Calculated minimum direct gap, ionisation energy, electron affinity and surface energy of films that contain sulfur

Below, 10 films that contain sulfur are compared by their minimum direct gap, ionisation energy, electron affinity and surface energy, each calculated with HSE06 as implemented in VASP 6.6.1.

```
crystal,crystal structure,film,minimum direct gap (eV),ionisation energy (eV),electron affinity (eV),surface energy (J/m²)
AgSbS(100),Pnma,18.5 Å,1.3,5.14,4.192,0.20
BaTiS4(001),C2/c,13.9 Å,2.4,5.81,3.492,0.25
Cu2SiSeS2(010),Imm2,16.5 Å,1.4,5.27,3.844,0.26
SrS3(100),Aea2,13.5 Å,2.2,5.07,2.828,0.28
MgHgS2(010),Cm,10.3 Å,2.7,6.62,3.955,0.40
Mg2CdSeS2(010),Cmc2_1,10.7 Å,3.4,6.79,3.403,0.47
Mg2ZnCd2S5(100),Imm2,8.0 Å,3.3,6.74,3.451,0.48
InAg2BS4(100),I-4,13.9 Å,2.4,5.78,3.453,0.59
CaCu2S2(11-20),P-3m1,15.4 Å,2.3,4.65,2.354,0.61
Mg2InCuS4(100),I-42m,14.0 Å,2.5,5.77,3.468,1.13
```

Of all entries, Mg2CdSeS2(010) shows the largest minimum direct gap, 3.4 eV, and AgSbS(100) the smallest, 1.3 eV. There is a general trend for the minimum direct gap to be larger where the ionisation energy is higher. Still, there are departures from the trend, such as AgSbS(100) and CaCu2S2(11-20). Here AgSbS(100) has the higher ionisation energy, at 5.14 eV against 4.65 eV, while its minimum direct gap is smaller, at 1.3 eV against 2.3 eV. The 4 crystals that contain magnesium have a mean minimum direct gap of 3.0 eV, compared with 2.0 eV for the rest. A close match in ionisation energy does not guarantee a similar minimum direct gap. For AgSbS(100) and SrS3(100), the ionisation energy is 5.14 eV and 5.07 eV, while the minimum direct gap is 1.3 eV and 2.2 eV.